Distance to the site's neighbours, substitution energy and density of states near the Fermi level of oxygen-doped crystals

Each of the 9 oxygen-doped crystals in the table was calculated with PBEsol using VASP, and the columns give their distance to the site's neighbours, substitution energy and density of states near the Fermi level.

| crystal | crystal structure | defect | mean distance to neighbours (Å) | substitution energy (eV) | DOS within 0.4 eV of the Fermi level (states/eV per atom) |
|---|---|---|---|---|---|
| In3As2N | P3m1 | O-doped, cell of 24 atoms | 2.5302 | -2.979 | 0.135 |
| ZnSiP2 | R3m | O-doped, cell of 28 atoms | 2.0473 | -2.764 | 0.141 |
| Hf4BC3 | Pm-3m | O-doped, cell of 32 atoms | 2.3109 | -5.594 | 0.196 |
| Ti2InN3 | P-3m1 | O-doped, cell of 24 atoms | 2.2867 | -2.157 | 0.295 |
| Ta2C | CdI2 type | O-doped, cell of 27 atoms | 2.2213 | -1.456 | 0.326 |
| ZrHfTiN3 | P3m1 | O-doped, cell of 24 atoms | 2.2716 | -1.351 | 0.360 |
| TaNb5C6 | R32 | O-doped, cell of 24 atoms | 2.1758 | -2.474 | 0.459 |
| TiMoN | P3m1 | O-doped, cell of 27 atoms | 2.1103 | -0.485 | 0.460 |
| WN | wurtzite | O-doped, cell of 36 atoms | 2.1066 | -1.729 | 0.626 |

There is a general tendency in the table for the density of states near the Fermi level to be higher when the substitution energy is higher. O-doped Ta2C and O-doped TaNb5C6 go against this trend. O-doped Ta2C has the higher substitution energy of the two (-1.456 eV against -2.474 eV), yet its density of states near the Fermi level, 0.326 states/eV per atom, is lower than that of O-doped TaNb5C6, 0.459 states/eV per atom. The defect energies refer to atoms exchanged with the pure elements, and the defects themselves are neutral.